The table lists the density of states near the Fermi level and change in volume per atom of 10 antimony-doped crystals, calculated with rev-vdW-DF2 in CP2K 2026.2.

```
crystal,crystal structure,defect,DOS within 0.4 eV of the Fermi level (states/eV per atom),change in volume (%)
TaSnSe4,P-3m1,"Sb-doped, cell of 24 atoms",0.245,3.9
NbMoSe4,P-6m2,"Sb-doped, cell of 24 atoms",0.297,3.2
LaIrGe3,I4mm,"Sb-doped, cell of 25 atoms",0.324,2.0
GePb,zinc blende,"Sb-doped, cell of 32 atoms",0.201,1.8
SrAl2InAs,P3m1,"Sb-doped, cell of 30 atoms",0.372,1.6
TiSn2Se5S,Cm,"Sb-doped, cell of 27 atoms",0.316,0.5
TiSnSe2S2,P2/m,"Sb-doped, cell of 24 atoms",0.324,0.3
PtTeS,P-3m1,"Sb-doped, cell of 24 atoms",0.448,-0.2
Pt3Pb,Cu3Au type,"Sb-doped, cell of 32 atoms",0.427,-0.3
HfSnTe2S2,Imma,"Sb-doped, cell of 24 atoms",0.368,-0.5
```

As a rule, the density of states near the Fermi level falls as the change in volume per atom rises, although individual crystals deviate. Compare Sb-doped NbMoSe4 and Sb-doped GePb: the change in volume per atom is 3.2 % for Sb-doped NbMoSe4 and 1.8 % for Sb-doped GePb, so Sb-doped NbMoSe4 has the larger change in volume per atom. Its density of states near the Fermi level is nevertheless higher, at 0.297 states/eV per atom against 0.201 states/eV per atom. The 4 crystals that contain sulfur have a mean change in volume per atom of 0.0 %, against 2.0 % for the others.